For this screening we calculated the longitudinal speed of sound, band gap and elastic constant C12 of 6 crystals that contain bismuth using PBEsol as implemented in VASP, and the results are collected in the table.

| crystal | structure | longitudinal speed of sound (km/s) | band gap (eV) | C12 (GPa) |
|---|---|---|---|---|
| GaBi | wurtzite | 3.1 | 0.00 | 31.25 |
| In3BiO6 | R3 | 5.2 | 1.74 | 141.31 |
| AlBiO3 | R3c | 5.4 | 2.79 | 121.88 |
| NbRuBi | half-Heusler | 4.6 | 0.40 | 124.72 |
| ScAlGaBiO6 | R3 | 6.2 | 2.93 | 152.01 |
| Al3Bi2As | P3m1 | 3.9 | 0.00 | 34.46 |

Sorting the table by band gap shows that the longitudinal speed of sound mostly increases along with it, in the sense that a larger band gap tends to go with a higher longitudinal speed of sound. Splitting the table helps here: crystals that contain oxygen (3 of them) average 2.49 eV in band gap, the remaining ones 0.13 eV.